Point defects in crystals that contain sulfur: change in volume per atom and distance to the site's neighbours from calculation

Using the unnamed code, the change in volume per atom and distance to the site's neighbours of the 11 point defects in crystals that contain sulfur collected in this table were computed with PBEsol.

| crystal | crystal structure | defect | change in volume (%) | mean distance to neighbours (Å) |
|---|---|---|---|---|
| KCu4S3 | P4/mmm | Y-doped, cell of 32 atoms | −3.03 | 3.4997 |
| AlCuS2 | I-42d | Pb-doped, cell of 32 atoms | 3.24 | 2.6399 |
| InAgS2 | I-42d | Pb-doped, cell of 32 atoms | 1.40 | 2.6742 |
| V5S4 | I4/m | Cl-doped, cell of 27 atoms | 0.14 | 2.4200 |
| KInP2S7 | C2 | Si-doped, cell of 33 atoms | 0.31 | 2.1356 |
| Ni3Pb2S2 | R-3m | Zn-doped, cell of 28 atoms | 1.83 | 2.2462 |
| Cu3AsS4 | I-42m | Si-doped, cell of 32 atoms | −1.22 | 2.1627 |
| Bi4SeS | P-3m1 | Te-doped, cell of 36 atoms | 1.02 | 3.0944 |
| CdS | rock salt | 6.25% Sb | 1.18 | 2.7069 |
| Cu2ZnSnS4 | I-4 | Y-doped, cell of 32 atoms | 0.89 | 2.5742 |
| LuS | rock salt | 12.5% Cl | 1.13 | 2.8259 |

At the upper end of the range of change in volume per atom lies Pb-doped AlCuS2 with 3.24 %, and at the lower end Y-doped KCu4S3 with −3.03 %. Comparing the change in volume per atom with the distance to the site's neighbours across the table reveals no systematic trend.